**Densities of states near the Fermi level of crystals of space group I4/mmm: Calculated Values**

The table lists the densities of states near the Fermi level of 6 crystals of space group I4/mmm, calculated with r2SCAN+rVV10 in the unnamed plane-wave code. The crystal structures were relaxed beforehand with r2SCAN. Unlike the other columns, the mean atomic mass follows directly from the formula.

```
crystal   DOS within 0.2 eV of the Fermi level (states/eV per atom)  mean atomic mass (u)
In4Ag                                                         0.402                 113.4
In4Cu                                                         0.421                 104.6
FeCo4Ni4                                                      0.967                  58.5
LaNi2P2                                                       0.392                  63.6
In4Au                                                         0.390                 131.2
In2FeF4                                                       0.565                  51.6
```

The density of states near the Fermi level ranges from 0.390 states/eV per atom for In4Au to 0.967 states/eV per atom for FeCo4Ni4. In most pairs, the crystal with the higher density of states near the Fermi level has the lower mean atomic mass.

Compare In4Ag with LaNi2P2: the density of states near the Fermi level is 0.402 states/eV per atom against 0.392 states/eV per atom, while the mean atomic mass is 113.4 u against 63.6 u, so In4Ag has the higher mean atomic mass despite the higher density of states near the Fermi level. Down the group, the density of states near the Fermi level falls without a break: In4Cu 0.421 states/eV per atom, In4Ag 0.402 states/eV per atom, In4Au 0.390 states/eV per atom.